Point defects in crystals that contain iron: density of states near the Fermi level and maximum atomic spin moment

Calculations with PBEsol in VASP gave the density of states near the Fermi level and maximum atomic spin moment of 12 point defects in crystals that contain iron. The table below shows the results.

<table>
<tr><th>crystal</th><th>crystal structure</th><th>defect</th><th>DOS within 0.4 eV of the Fermi level (states/eV per atom)</th><th>max. spin moment of an atom (μB)</th></tr>
<tr><td>In2FeS4</td><td>spinel</td><td>Se-doped, cell of 28 atoms</td><td>0.4</td><td>3.183</td></tr>
<tr><td>LuScFe4O8</td><td>C2/m</td><td>Fe vacancy (site 1 of 2), cell of 27 atoms</td><td>0.5</td><td>3.871</td></tr>
<tr><td>Fe2MoB4</td><td>Immm</td><td>Nb-doped, cell of 35 atoms</td><td>0.6</td><td>0.786</td></tr>
<tr><td>GaFeCo2</td><td>Heusler</td><td>Sn-doped, cell of 32 atoms</td><td>0.6</td><td>2.759</td></tr>
<tr><td>Al2Fe3Cu3</td><td>R-3m</td><td>8.33% Co</td><td>0.8</td><td>2.400</td></tr>
<tr><td>Fe3Co</td><td>P4/mmm</td><td>12.5% Mn</td><td>0.8</td><td>2.483</td></tr>
<tr><td>Fe9CoPt2</td><td>P2/m</td><td>5.56% Mn</td><td>0.8</td><td>3.121</td></tr>
<tr><td>MnFeNi4Pd2</td><td>Pm</td><td>25% Pt</td><td>0.8</td><td>3.599</td></tr>
<tr><td>MnFe2Ni5Pd4</td><td>Pmm2</td><td>10% Co</td><td>0.9</td><td>3.452</td></tr>
<tr><td>FeCoB</td><td>Fmmm</td><td>Cu-doped, cell of 36 atoms</td><td>0.9</td><td>1.813</td></tr>
<tr><td>FeIr4</td><td>I4/m</td><td>Al-doped, cell of 30 atoms</td><td>0.9</td><td>2.420</td></tr>
<tr><td>Fe3Ni5Pt4</td><td>Pmmm</td><td>25% Zn</td><td>0.9</td><td>3.003</td></tr>
</table>

Knowing the density of states near the Fermi level of a crystal in this table says little about its maximum atomic spin moment. The Fe vacancy in LuScFe4O8 has the largest maximum atomic spin moment in the table (3.871 μB). The smallest belongs to Nb-doped Fe2MoB4 (0.786 μB).